The table below gives the minimum optical phonon frequency and Grüneisen parameter of 12 crystals of space group R3m. All values were obtained from PET-OMAD-S calculations carried out in UPET 0.3.1.

| crystal | min. optical phonon at Γ (cm⁻¹) | Grüneisen parameter at 300 K |
|---|---|---|
| MgSe | 37 | 0.306 |
| Al3InAs4 | 40 | 0.544 |
| GaInAs2 | 44 | 0.586 |
| InAlSb2 | 44 | 0.167 |
| Al4SbAs2P | 47 | 0.601 |
| MgZnSeS | 54 | 0.740 |
| AlGa3P4 | 61 | 0.598 |
| Al2NiCu | 72 | 2.193 |
| Ga2PN | 95 | 0.971 |
| MgZnO2 | 115 | 0.677 |
| YScN2 | 118 | 0.602 |
| AlBPN | 187 | 0.765 |

The minimum optical phonon frequency and the Grüneisen parameter broadly increase together across the table. YScN2 and Al2NiCu depart from this pattern: with 118 cm⁻¹ against 72 cm⁻¹, YScN2 has the higher minimum optical phonon frequency, yet its Grüneisen parameter of 0.602 is smaller than the 2.193 found for Al2NiCu.